## Table of density of states near the Fermi level and maximum atomic spin moment for crystals of three elements

The following table collects the calculated density of states near the Fermi level and maximum atomic spin moment of 9 crystals of three elements. The calculations were carried out in VASP at the r2SCAN+D3(BJ) level. Structural relaxation preceded the calculations and was carried out with PBEsol.

<table>
<tr><th>crystal</th><th>structure</th><th>DOS within 0.2 eV of the Fermi level (states/eV per atom)</th><th>max. spin moment of an atom (μB)</th></tr>
<tr><td>EuZnSn</td><td>Immm</td><td>0.9</td><td>6.523</td></tr>
<tr><td>Ce2SO2</td><td>P-3m1</td><td>1.0</td><td>0.890</td></tr>
<tr><td>EuZnGe</td><td>Immm</td><td>1.3</td><td>6.469</td></tr>
<tr><td>Eu2TeS</td><td>P4/mmm</td><td>1.3</td><td>6.534</td></tr>
<tr><td>NdAuPb</td><td>P-3m1</td><td>1.3</td><td>3.274</td></tr>
<tr><td>NdAuSn</td><td>P6_3mc</td><td>1.6</td><td>2.997</td></tr>
<tr><td>NdAuPb</td><td>P6_3mc</td><td>1.6</td><td>3.039</td></tr>
<tr><td>NdAuPb</td><td>P6_3/mmc</td><td>1.8</td><td>3.188</td></tr>
<tr><td>Sm2TeS2</td><td>P-3m1</td><td>1.9</td><td>5.050</td></tr>
</table>

Within this table, the maximum atomic spin moment and the density of states near the Fermi level show no clear relation. For EuZnSn and EuZnGe, nearly equal values of maximum atomic spin moment (6.523 μB, 6.469 μB) are accompanied by clearly different values of density of states near the Fermi level (0.9 states/eV per atom, 1.3 states/eV per atom).